**Computed maximum gap near the Fermi level, substitution energy, distance to the site's neighbours and change in volume per atom for phosphorus-doped crystals that contain selenium**

Listed below are the maximum gap near the Fermi level, substitution energy, distance to the site's neighbours and change in volume per atom of 6 phosphorus-doped crystals that contain selenium. All values are calculated, with HSE06 as the method and the unnamed code as the program.

| crystal | crystal structure | defect | max. gap near the Fermi level (eV) | substitution energy (eV) | mean distance to neighbours (Å) | change in volume (%) |
|---|---|---|---|---|---|---|
| In2SeS2 | I4_1md | P-doped, cell of 40 atoms | 1.61 | 2.18 | 2.533 | 1.02 |
| Mg2Zn2HgSe5 | I-4m2 | P-doped, cell of 50 atoms | 1.74 | 3.48 | 2.513 | -0.04 |
| ZnHg3Se2S2 | Pmm2 | P-doped, cell of 32 atoms | 0.39 | 1.74 | 2.453 | -0.17 |
| BaAl2Se2S2 | Cccm | P-doped, cell of 28 atoms | 2.21 | 2.97 | 2.356 | 0.40 |
| Ga2TeSe2 | I4_1md | P-doped, cell of 30 atoms | 2.13 | 2.03 | 2.351 | -0.52 |
| Cu2GeSe2S | Cmc2_1 | P-doped, cell of 36 atoms | 0.98 | 0.92 | 2.281 | -0.21 |

The largest distance to the site's neighbours in the table belongs to P-doped In2SeS2 (2.533 Å), the smallest to P-doped Cu2GeSe2S (2.281 Å). On the whole, change in volume per atom and distance to the site's neighbours move in the same direction across the table, although individual crystals depart from this. The comparison of P-doped BaAl2Se2S2 with P-doped Mg2Zn2HgSe5 runs against this tendency. Although the change in volume per atom of P-doped BaAl2Se2S2 is larger, at 0.40 % compared with -0.04 %, its distance to the site's neighbours of 2.356 Å is smaller than the 2.513 Å of P-doped Mg2Zn2HgSe5.

Each defect is taken to be neutral, and its energy refers to exchange of atoms with the pure elements.